Table of effective electron mass, density and minimum optical phonon frequency for crystals that contain zirconium

In this exercise we look at 14 crystals that contain zirconium. Their effective electron mass, density and minimum optical phonon frequency were calculated with LDA, using Quantum ESPRESSO 7.5, and are listed in the table.

| crystal | electron mass (mₑ) | density (g/cm³) | min. optical phonon at Γ (cm⁻¹) |
|---|---|---|---|
| ZrPdGe (half-Heusler) | 0.69 | 8.124 | 192.5 |
| ZrPtGe (half-Heusler) | 1.12 | 10.565 | 180.8 |
| ZrGeO4 (I-4m2) | 0.60 | 5.182 | 159.2 |
| ZrO2 (P4_2/nmc) | 0.74 | 6.318 | 143.4 |
| ZrCdO3 (R-3) | 0.53 | 6.564 | 115.8 |
| BaZrO3 (cubic perovskite) | 0.47 | 6.409 | 101.0 |
| Ba2ZrSnO6 (P4/mmm) | 0.40 | 6.908 | 87.5 |
| ZrHfO4 (Pmmn) | 0.87 | 8.641 | 53.4 |
| BaZr2PbO6 (Cm) | 0.62 | 7.268 | −40.7 |
| BaNaZrTaO6 (F-43m) | 0.44 | 6.677 | −78.2 |
| ZrGeO4 (P-4m2) | 0.27 | 6.151 | −96.9 |
| BaZr2PbO6 (Cmmm) | 0.58 | 7.391 | −106.2 |
| ZrTiGe2O6 (I4mm) | 0.43 | 4.989 | −192.8 |
| ZrGe2SnO6 (P4/mmm) | 0.29 | 5.789 | −271.6 |

A larger effective electron mass mostly goes with a higher minimum optical phonon frequency in this table. BaZr2PbO6 (Cmmm) goes against this tendency. Its effective electron mass is larger than that of Ba2ZrSnO6 (0.58 mₑ against 0.40 mₑ), yet its minimum optical phonon frequency, −106.2 cm⁻¹, is lower than the 87.5 cm⁻¹ of Ba2ZrSnO6. Of all the crystals listed, ZrPtGe has the largest effective electron mass (1.12 mₑ) and ZrGeO4 (P-4m2) the smallest (0.27 mₑ). In the table above, a negative phonon frequency stands for an imaginary one, and an imaginary frequency means that the structure is not stable in this form.